The maximum zone-centre phonon frequency without LO shift, density and Poisson's ratio of 14 crystals that contain zirconium were calculated with SevenNet-0 in SevenNet and are listed below.

\begin{tabular}{lrrrr}
\hline
crystal & structure & max. phonon at Γ, no LO shift (cm⁻¹) & density (g/cm³) & Poisson's ratio \\
\hline
BaZrO2 & R3m & 561 & 5.144 & 0.3830 \\
ZrTiVN3 & I4mm & 481 & 6.182 & 0.3332 \\
LuZrHf2 & Pmm2 & 116 & 10.765 & 0.4426 \\
ZrTi2NbN4 & P4/mmm & 586 & 6.477 & 0.3239 \\
Zr3HfO8 & P2 & 717 & 6.261 & 0.3202 \\
Zr4NbN5 & Immm & 446 & 7.250 & 0.3589 \\
ZrHfMoN3 & P3m1 & 481 & 9.917 & 0.4679 \\
Zr3WSi2Ge2 & Pm & 347 & 7.848 & 0.3921 \\
ZrGeSn2O8 & Cmm2 & 740 & 6.084 & 0.2900 \\
Zr3Co3SiGe2 & P-6 & 319 & 7.458 & 0.3545 \\
ZrCo6Si3Ge3 & P-6m2 & 462 & 7.459 & 0.3635 \\
Sr2ZrSnO6 & P4mm & 738 & 5.545 & 0.3231 \\
Zr3HfS8 & Amm2 & 317 & 4.738 & 0.4207 \\
Zr2TaWSi4 & Pm & 394 & 8.447 & 0.3589 \\
\hline
\end{tabular}

Crystals with a higher Poisson's ratio mostly have a lower maximum zone-centre phonon frequency without LO shift. ZrHfMoN3 and Zr3Co3SiGe2 go against this. ZrHfMoN3 has the higher Poisson's ratio (0.4679 against 0.3545), yet its maximum zone-centre phonon frequency without LO shift is higher: 481 cm⁻¹ against 319 cm⁻¹. Of all entries, ZrHfMoN3 has the highest Poisson's ratio and ZrGeSn2O8 the lowest: 0.4679 and 0.2900. Average Poisson's ratio of the 4 crystals that contain hafnium: 0.4128. Of the others: 0.3481.